### Calculated Poisson's ratio, degree of spin polarisation near the Fermi level, net spin moment per atom and bulk modulus of crystals of space group Pmmm

The following table gives calculated values for 9 crystals of space group Pmmm. The Poisson's ratio, degree of spin polarisation near the Fermi level, net spin moment per atom and bulk modulus were computed with PBEsol, and all runs were performed with the unnamed code.

```
crystal	Poisson's ratio	degree of spin polarisation (%)	net moment per atom (μB)	bulk modulus (GPa)
MnAlNiAu	0.33	68.90	0.84	163
MnInNiRh	0.32	6.17	1.14	167
MnZnNiRh	0.33	47.42	1.04	189
MnAlNiRh	0.33	11.05	1.10	191
MnGaNiRh	0.32	4.28	1.11	192
AlCoNiIr	0.32	25.94	0.36	216
AlFeNiIr	0.33	54.19	0.88	216
MnFeNi5Pt	0.29	33.09	1.21	220
Hf3VN4	0.25	15.36	0.14	267
```

- The bulk modulus ranges from 163 GPa for MnAlNiAu to 267 GPa for Hf3VN4.
- On the whole, bulk modulus and Poisson's ratio move in opposite directions across the table, although individual crystals depart from this.
- One departure from the trend concerns AlFeNiIr and MnInNiRh. With a bulk modulus of 216 GPa, AlFeNiIr lies above MnInNiRh at 167 GPa, but its Poisson's ratio, 0.33, is higher than that of MnInNiRh, 0.32.
- The series MnAlNiRh 191 GPa, MnGaNiRh 192 GPa, MnInNiRh 167 GPa differs only in one element, taken from successive rows of the same group. Its bulk modulus, however, does not vary monotonically.
- A distinction can be drawn between the 6 crystals that contain manganese, with a mean bulk modulus of 187 GPa, and the rest, with 233 GPa.

It should be stated that calculations of this kind do not establish whether all of these crystals can be made, and some of them exist only on paper.